The values in the table were not taken from experiment but calculated with LDA in VASP: they gave the density and volume per atom of 9 crystals of two elements. The mean atomic mass needed no calculation of the kind described above, since it followed from the formula alone.

| crystal | mean atomic mass (u) | density (g/cm³) | volume per atom (Å³) |
|---|---|---|---|
| GeH (P-3m1) | 37 | 3.8 | 16.2 |
| KCl (zinc blende) | 37 | 1.6 | 39.1 |
| TiNi (CsCl type) | 53 | 7.0 | 12.7 |
| TaO3 (ReO3 type) | 57 | 6.4 | 14.8 |
| ZnAg (CsCl type) | 87 | 9.8 | 14.6 |
| PtSe2 (fluorite) | 118 | 10.0 | 19.5 |
| ScPt3 (Cu3Au type) | 158 | 17.3 | 15.2 |
| HfOs (CsCl type) | 184 | 18.7 | 16.4 |
| PtIr (R-3m) | 194 | 22.4 | 14.3 |

On the whole, the density was higher where the mean atomic mass was higher. This did not hold for TaO3 and TiNi. Although the mean atomic mass was higher for TaO3 (57 u) than for TiNi (53 u), the density of TaO3 (6.4 g/cm³) was lower than that of TiNi (7.0 g/cm³). Although the atoms of TaO3 were heavier on average, TaO3 had the lower density. This followed from the volume per atom, 14.8 Å³ for TaO3 and 12.7 Å³ for TiNi. Density is mean atomic mass over volume per atom, and the difference in volume outweighed the difference in mass. Of all entries, PtIr had the highest density (22.4 g/cm³) and KCl the lowest density (1.6 g/cm³). We split the table into the 3 crystals that contain platinum and the others. The mean density was 16.6 g/cm³ for the first group and 7.9 g/cm³ for the second.